The table below collects the electron affinity, band gap and ionisation energy of 8 films that contain scandium, all of them calculated with PBE in CP2K 2026.2.

```
crystal            crystal structure                     film  electron affinity (eV)  band gap (eV)  ionisation energy (eV)
Sc2SeC(11-20)                   P3m1                    5.7 Å                     2.6           0.97                   3.584
ScAl6In2N9(11-20)                  –  10 Å, Sc at the surface                     3.0           1.52                   4.507
Rb2KScH6(110)                  Fm-3m                   13.0 Å                     1.9           2.73                   4.647
Sc2AlInN4(11-20)                P3m1                    8.7 Å                     3.0           1.44                   4.407
ScAlO3(11-20)                    R-3                    7.6 Å                     3.0           3.35                   6.396
Sc3AlIn2N6(100)                 C2/m                   20.3 Å                     2.4           1.50                   3.894
ScAlB2N4(010)                      –  10 Å, Sc at the surface                     1.9           1.50                   3.448
Y2ScAlN4(11-20)                  R3m                    4.9 Å                     2.9           0.42                   3.306
```

Of the crystals listed, ScAlO3(11-20) has the largest band gap, 3.35 eV, and Y2ScAlN4(11-20) the smallest, at 0.42 eV. A tendency can be seen between the two properties, in that a larger band gap usually comes with a higher ionisation energy. The tendency does not hold everywhere. Compared with Sc2AlInN4(11-20), ScAlB2N4(010) has the larger band gap (1.50 eV against 1.44 eV) but an ionisation energy that is lower, 3.448 eV against 4.407 eV. Grouping the crystals shows a mean band gap of 1.28 eV for the 5 that contain nitrogen, set against 2.35 eV for all the others.